## Table of densities of states near the Fermi level: crystals that contain selenium

The table below lists the densities of states near the Fermi level of 9 crystals that contain selenium, as calculated with LDA in GPAW. The calculations use structures that had previously been relaxed with r2SCAN. Note the difference in kind: the mean atomic mass comes from the formula, not from the calculations.

\begin{tabular}{lrrr}
\hline
crystal & structure & DOS within 0.2 eV of the Fermi level (states/eV per atom) & mean atomic mass (u) \\
\hline
CdSe & NiAs type & 0.1 & 96 \\
BeAg2SnSe4 & I-42m & 0.1 & 82 \\
Au2GeSe3 & Imm2 & 0.3 & 117 \\
Zn3Se2S & Immm & 0.3 & 64 \\
GaAuSe2 & P-3m1 & 0.4 & 106 \\
ZrHfSnSe6 & P3m1 & 0.4 & 96 \\
SrBi2Se6 & P-31m & 0.5 & 109 \\
NiSe & NiAs type & 0.6 & 69 \\
Ba2AlOsSe6 & Fm-3m & 1.0 & 97 \\
\hline
\end{tabular}

Compare CdSe and Ba2AlOsSe6. Their mean atomic mass is almost equal, at 96 u and 97 u, whereas the density of states near the Fermi level is 0.1 states/eV per atom for the one and 1.0 states/eV per atom for the other. Ordering the crystals by mean atomic mass does not bring any evident order to their density of states near the Fermi level.